**Films with (110) faces: surface energy and mean nearest-neighbour distance**

For 9 films with (110) faces, we calculated surface energy and mean nearest-neighbour distance with rigid-ion Morse, using LAMMPS. The results are given in the following table.

| crystal | crystal structure | film | surface energy (J/m²) | mean nearest-neighbour distance (Å) |
|---|---|---|---|---|
| Sc2Si2O7(110) | C2/m | 15.2 Å | 1.17 | 1.69 |
| Al2O3(110) | C2/m | 11.3 Å | 2.98 | 1.71 |
| GeO2(110) | rutile | 6.3 Å | 1.76 | 1.79 |
| GeSnO4(110) | I4_1md | 6.9 Å | 1.96 | 1.82 |
| MgO(110) | zinc blende | 9.8 Å | 1.28 | 1.95 |
| Mg4ZnO5(110) | C2/m | 5.6 Å | 2.27 | 1.96 |
| NiO(110) | rock salt | 5.8 Å | 2.05 | 2.02 |
| Mg3ZnO4(110) | P4/mmm | 4.3 Å | 1.07 | 2.09 |
| ZrO2(110) | P2_1/c | 10.9 Å | 2.39 | 2.09 |

Although MgO(110) and Mg4ZnO5(110) are very close in mean nearest-neighbour distance, at 1.95 Å and 1.96 Å, their values of the surface energy, 1.28 J/m² and 2.27 J/m², are clearly apart. In this table, the mean nearest-neighbour distance and the surface energy show no clear relation to each other.